We compute the volume per atom and density of 8 crystals of space group P3m1 with PBE, using VASP, and collect the results in the table. We derive the mean atomic mass from the formula, not from the calculations.

\begin{tabular}{lrrr}
\hline
crystal & volume per atom (Å³) & density (g/cm³) & mean atomic mass (u) \\
\hline
Cd4TeSe3 & 31.39 & 5.384 & 101.8 \\
Cu2AgSn & 16.44 & 8.928 & 88.4 \\
GaBSb2 & 23.82 & 5.647 & 81.0 \\
SiGe15 & 23.60 & 4.914 & 69.8 \\
Zr5TaC4 & 15.49 & 7.345 & 68.5 \\
In2CS & 21.56 & 5.270 & 68.4 \\
Si5PbC6 & 11.70 & 4.963 & 35.0 \\
Si3C & 14.83 & 2.694 & 24.1 \\
\hline
\end{tabular}

A larger volume per atom tends to go with a higher mean atomic mass in this set. One exception involves SiGe15 and Cu2AgSn. The volume per atom of SiGe15 is larger (23.60 Å³ against 16.44 Å³), but its mean atomic mass is lower (69.8 u against 88.4 u). Splitting the table, we find a mean volume per atom of 15.89 Å³ for the 4 crystals that contain carbon and of 23.81 Å³ for all others.